Using VASP with PBE, we calculated the density and band gap of 18 crystals of space group P-43m, and the results are collected in the table.

| crystal | density (g/cm³) | band gap (eV) |
|---|---|---|
| In7Au4Sn | 9.47 | 0.0 |
| Hf3SiO8 | 9.08 | 4.2 |
| GePb4C3 | 8.64 | 0.0 |
| Ni4N | 7.66 | 0.0 |
| AlGa3Bi4 | 6.64 | 0.0 |
| Zn4Cu4AsP3 | 5.98 | 0.0 |
| Cu4SnAs4 | 5.80 | 0.0 |
| B4Sb3P | 5.52 | 0.8 |
| B4SbAs3 | 5.38 | 1.0 |
| Ge5Sn3 | 5.26 | 0.0 |
| GaB3As4 | 5.15 | 0.5 |
| B4SbN3 | 4.85 | 0.0 |
| MgCd3Se4 | 4.84 | 1.0 |
| SiGe7 | 4.77 | 0.0 |
| Al3InSb4 | 4.48 | 0.8 |
| BaNaIn3P4 | 3.88 | 0.0 |
| Be4Se3S | 3.81 | 2.6 |
| Ca4Mg3Ge4Pb | 3.71 | 0.0 |

Comparing density with band gap across the entries reveals no clear pattern. At 9.47 g/cm³, the density of In7Au4Sn is the highest listed. Ca4Mg3Ge4Pb sits at the other end with 3.71 g/cm³.